Maximum shift of a host atom, defect formation energy and gap between filled and empty levels of point defects in crystals that contain nickel

This section reports the maximum shift of a host atom, defect formation energy and gap between filled and empty levels of 8 point defects in crystals that contain nickel. The values were computed at the PBEsol level using VASP 6.6.1.

```
crystal,crystal structure,defect,max. shift of a host atom (Å),defect formation energy (eV),gap between filled and empty levels (eV)
TiNiSn,half-Heusler,"Sn vacancy, cell of 23 atoms",0.019,4.9,0.0
YNbNi2Sn2,R3m,"Sn interstitial, cell of 25 atoms",2.362,2.4,0.0
YNiBi,half-Heusler,"B interstitial, cell of 25 atoms",0.100,3.5,0.0
NiSi3P4,I-42m,"P interstitial, cell of 33 atoms",0.952,2.5,0.0
MgNiO2,R-3m,"O vacancy, cell of 27 atoms",0.146,4.0,0.0
Cs2NiO2,I4/mmm,"Ni interstitial, cell of 26 atoms",0.820,2.1,0.1
Zr3Ni3Sb4,I-43d,"Ni vacancy, cell of 39 atoms",0.088,1.3,0.2
NiO,R-3m,"O interstitial, cell of 29 atoms",0.704,1.5,0.5
```

A larger gap between filled and empty levels usually goes together with a lower defect formation energy in this table. The tendency does not hold for the O interstitial in NiO and the Ni vacancy in Zr3Ni3Sb4: the O interstitial in NiO has the larger gap between filled and empty levels, 0.5 eV against 0.2 eV, but a higher defect formation energy, 1.5 eV against 1.3 eV.

Each defect is neutral. The atoms added or removed are exchanged with the pure elements, and the energies refer to this.